### Minimum direct gaps of crystals of three elements

The minimum direct gaps shown here for 9 crystals of three elements were not measured but calculated, with vdW-DF-C09 as implemented in SIESTA. The atomic positions and cell shapes were taken from an earlier relaxation with r2SCAN. Values of the mean atomic mass were taken from the chemical formula and did not come from the calculations.

| crystal | structure | mean atomic mass (u) | minimum direct gap (eV) |
|---|---|---|---|
| CaMgO2 | Pmmn | 24.10 | 4.28 |
| MgZnO2 | Pmmn | 30.42 | 3.00 |
| MgCdO2 | Pmmn | 42.18 | 1.59 |
| Ge3PbO8 | Immm | 46.09 | 0.22 |
| B5SbAs4 | R3m | 47.55 | 1.76 |
| La2TiO5 | Pnma | 50.71 | 3.57 |
| ZrHf3O8 | P-4m2 | 62.89 | 4.30 |
| Ga4SnSe7 | Pc | 79.20 | 1.76 |
| NaLaTe2 | R-3m | 104.27 | 2.08 |

Ordering the crystals by mean atomic mass did not bring their minimum direct gap into any evident pattern.